**The maximum atomic spin moment, distance to the site's neighbours and change in volume per atom of gallium-doped crystals that contain germanium**

The table below lists the maximum atomic spin moment, distance to the site's neighbours and change in volume per atom of 10 gallium-doped crystals that contain germanium, all calculated with r2SCAN in the unnamed code.

| crystal | crystal structure | defect | max. spin moment of an atom (μB) | mean distance to neighbours (Å) | change in volume (%) |
|---|---|---|---|---|---|
| CaGe2O5 | P-1 | Ga-doped, cell of 32 atoms | 0.291 | 1.97 | 1.58 |
| CaTiGeO5 | C2/c | Ga-doped, cell of 32 atoms | 0.284 | 1.83 | 1.19 |
| Si5GeN8 | I-4 | Ga-doped, cell of 56 atoms | 0.065 | 1.92 | 1.03 |
| Mg2TiGeO6 | R3 | Ga-doped, cell of 40 atoms | 0.115 | 1.99 | 0.69 |
| MgGeN2 | Pna2_1 | Ga-doped, cell of 32 atoms | 0.190 | 1.93 | 0.64 |
| BaGeB2O6 | R-3 | Ga-doped, cell of 70 atoms | 0.065 | 1.96 | 0.35 |
| FeGe | P2_13 | Ga-doped, cell of 32 atoms | 2.333 | 2.72 | 0.29 |
| Si4GeSnC4 | I-4 | Ga-doped, cell of 40 atoms | 0.112 | 2.29 | 0.24 |
| Fe3Ge | Fm-3m | Ga-doped, cell of 32 atoms | 2.694 | 2.50 | 0.09 |
| Mg2HfGeO6 | R3 | Ga-doped, cell of 40 atoms | 0.102 | 2.01 | -1.28 |

There is a tendency, rather than a strict rule, for a larger change in volume per atom to accompany a smaller distance to the site's neighbours. One case running against this is Ga-doped FeGe, whose change in volume per atom (0.29 %) exceeds that of Ga-doped Mg2HfGeO6 (-1.28 %) while its distance to the site's neighbours (2.72 Å) is larger than that of Ga-doped Mg2HfGeO6 (2.01 Å). Of the crystals listed, Ga-doped CaGe2O5 has the largest change in volume per atom (1.58 %) and Ga-doped Mg2HfGeO6 the smallest (-1.28 %).